# Computed values of mean nearest-neighbour distance and band gap for crystals that contain zinc

The table below lists the mean nearest-neighbour distance and band gap of 10 crystals that contain zinc, as calculated with r2SCAN+D3(BJ)-ATM+SOC in the unnamed plane-wave code. Unlike the other columns, the mean atomic mass is obtained from the formula alone and was not calculated.

| crystal | structure | mean nearest-neighbour distance (Å) | mean atomic mass (u) | band gap (eV) |
|---|---|---|---|---|
| ZnBeTe2 | R3m | 2.49 | 82.40 | 1.9 |
| ZnSe | zinc blende | 2.44 | 72.18 | 1.8 |
| ZnTe | zinc blende | 2.64 | 96.49 | 1.6 |
| ZnBeSe2 | R3m | 2.28 | 58.08 | 2.7 |
| Zn3Be3TeSe5 | Cm | 2.31 | 62.14 | 2.3 |
| ZnS | zinc blende | 2.33 | 48.72 | 2.7 |
| Zn3Be3Te4Se2 | P1 | 2.38 | 74.29 | 2.1 |
| ZnO | zinc blende | 1.97 | 40.69 | 1.1 |
| HgZnTe2 | R3m | 2.69 | 130.29 | 0.2 |
| ZnBeTeSe | P1 | 2.36 | 70.24 | 2.0 |

On the whole, a higher mean atomic mass is accompanied by a larger mean nearest-neighbour distance, though some exceptions occur. If ZnBeSe2 is compared with ZnS, the tendency is seen to be reversed. The mean atomic mass of ZnBeSe2 (58.08 u) is higher than that of ZnS (48.72 u), whereas its mean nearest-neighbour distance (2.28 Å) is smaller than that of ZnS (2.33 Å). At one end of the range lies HgZnTe2, whose mean nearest-neighbour distance of 2.69 Å is the largest in the table. At the other end lies ZnO, with 1.97 Å. Along ZnO 1.97 Å, ZnS 2.33 Å, ZnSe 2.44 Å, ZnTe 2.64 Å, where one element moves down its group while the rest is kept fixed, the mean nearest-neighbour distance increases steadily.